**Table of band gaps for crystals of space group I-42m**

For 9 crystals of space group I-42m, we report the band gaps as obtained from calculations with PBE, run in GPAW 26.7.0. The calculations start from crystal structures that had previously been relaxed with PBEsol. The mean atomic mass is included for reference and comes from the formula, not from the calculations.

```
crystal     band gap (eV)  mean atomic mass (u)
LaYAl2O6              3.7                 37.78
HfTi3Se8              0.0                 79.49
Zr3TiSe8              0.2                 79.44
ZnAu2GeS4             0.0                 82.52
Hf3TiS8               0.6                 69.98
SrCaRu2O6             0.0                 42.58
ZnCu2GeS4             0.5                 49.17
KLaTi2O6              2.0                 36.97
MgCu2SnSe4            0.0                 73.25
```

Averaged over the 3 crystals that contain oxygen, the band gap is 1.9 eV. For the remaining crystals the mean is 0.2 eV. Across the table, crystals with a higher mean atomic mass tend to have a smaller band gap, although the trend is not strict. One departure from this trend is Zr3TiSe8: its mean atomic mass of 79.44 u is higher than that of SrCaRu2O6 (42.58 u), yet its band gap, 0.2 eV, is larger than the 0.0 eV of SrCaRu2O6.